# Crystals of space group I4/mcm compared by volume per atom, density and formation energy

For 12 crystals of space group I4/mcm, the volume per atom, density and formation energy were calculated with VASP at the PBEsol level and are given in the table.

| crystal | volume per atom (Å³) | density (g/cm³) | formation energy (eV/atom) |
|---|---|---|---|
| HfPbO3 | 13.65 | 10.55 | -2.66 |
| AlPd3 | 14.29 | 10.06 | -0.65 |
| Th2AlH4 | 13.15 | 8.93 | -0.52 |
| Co2Ni | 10.99 | 8.90 | 0.25 |
| SrTaNO2 | 12.83 | 8.14 | -2.49 |
| Zr2Ga | 19.73 | 7.08 | -0.51 |
| NaInSe2 | 24.66 | 4.98 | -0.78 |
| Al2Cu | 14.48 | 4.49 | -0.18 |
| Al5Rh | 16.34 | 4.03 | -0.44 |
| Mg2Ni | 16.71 | 3.55 | -0.15 |
| Al5Cu | 16.15 | 3.40 | -0.03 |
| Na2Li | 31.64 | 0.93 | 0.05 |

The highest density in the table is that of HfPbO3, 10.55 g/cm³, and the lowest is that of Na2Li, 0.93 g/cm³. The volume per atom and the density tend to change in opposite directions: crystals with a larger volume per atom mostly have a lower density. The trend is broken by NaInSe2 and Al5Cu. With 24.66 Å³, NaInSe2 has a larger volume per atom than Al5Cu with 16.15 Å³, but the density of NaInSe2 (4.98 g/cm³) is higher than that of Al5Cu (3.40 g/cm³). The atoms of NaInSe2 are heavier on average than those of Al5Cu (73.9 u against 33.1 u). This is why NaInSe2 is denser despite taking up more volume per atom. For AlPd3 and Al2Cu, the volume per atom is nearly the same (14.29 Å³, 14.48 Å³), whereas the density is 10.06 g/cm³ for AlPd3 and 4.49 g/cm³ for Al2Cu.